Computed density and volume per atom for crystals of space group P2_1/c

For 10 crystals of space group P2_1/c, we calculate the density and volume per atom with LDA, running the calculations in VASP, and collect the results in the table below. We take the mean atomic mass straight from each formula rather than from the calculations.

| crystal | mean atomic mass (u) | density (g/cm³) | volume per atom (Å³) |
|---|---|---|---|
| SiS2O6 | 21 | 2.97 | 11.708 |
| SnAs2O7 | 38 | 4.94 | 12.782 |
| FeAsS | 54 | 6.60 | 13.648 |
| CaLa2HfO6 | 59 | 7.12 | 13.820 |
| AgO | 62 | 8.09 | 12.715 |
| SrLa2HfO6 | 64 | 7.25 | 14.649 |
| BaLa2HfO6 | 69 | 7.34 | 15.604 |
| La2HfPbO6 | 76 | 8.46 | 14.911 |
| ZrSe2 | 83 | 6.22 | 22.179 |
| HfSe2 | 112 | 8.57 | 21.732 |

The volume per atom ranges from 11.708 Å³ for SiS2O6 up to 22.179 Å³ for ZrSe2. Crystals with a higher mean atomic mass mostly have a larger volume per atom as well. With a mean atomic mass of 62 u, AgO outranks FeAsS at 54 u. Its volume per atom, however, comes out smaller: 12.715 Å³ for AgO against 13.648 Å³ for FeAsS.

These calculations do not show whether all of these crystals can actually be made, and some of them exist only on paper.